# Crystals that contain boron: maximum zone-centre phonon frequency without LO shift, density of states near the Fermi level and minimum optical phonon frequency

Using CP2K 2026.2 with PBE, the maximum zone-centre phonon frequency without LO shift, density of states near the Fermi level and minimum optical phonon frequency were calculated for 9 crystals that contain boron, and the results are collected in the table below.

```
crystal    structure  max. phonon at Γ, no LO shift (cm⁻¹)  DOS within 0.2 eV of the Fermi level (states/eV per atom)  min. optical phonon at Γ (cm⁻¹)
ZrB2          P6/mmm                                755.41                                                      0.103                           448.66
HfB2          P6/mmm                                804.39                                                      0.097                           434.01
NbB2          P6/mmm                                780.62                                                      0.357                           414.81
LaB2          P6/mmm                                594.67                                                      0.562                           275.24
B2AsN            R3m                                951.48                                                      0.030                           229.69
RuB2            Pmmn                                817.45                                                      0.221                           132.05
OsB2        P6_3/mmc                                711.58                                                      0.336                           128.29
Sc3BBi         Pm-3m                                486.72                                                      0.548                           106.60
GaB2Sb2As       P3m1                                602.44                                                      0.158                            79.65
```

Crystals with a higher maximum zone-centre phonon frequency without LO shift mostly have a lower density of states near the Fermi level, although this is a tendency and not a strict rule. NbB2 and GaB2Sb2As go against this tendency. NbB2 has the higher maximum zone-centre phonon frequency without LO shift of the two (780.62 cm⁻¹ against 602.44 cm⁻¹), but its density of states near the Fermi level (0.357 states/eV per atom) is higher than that of GaB2Sb2As (0.158 states/eV per atom).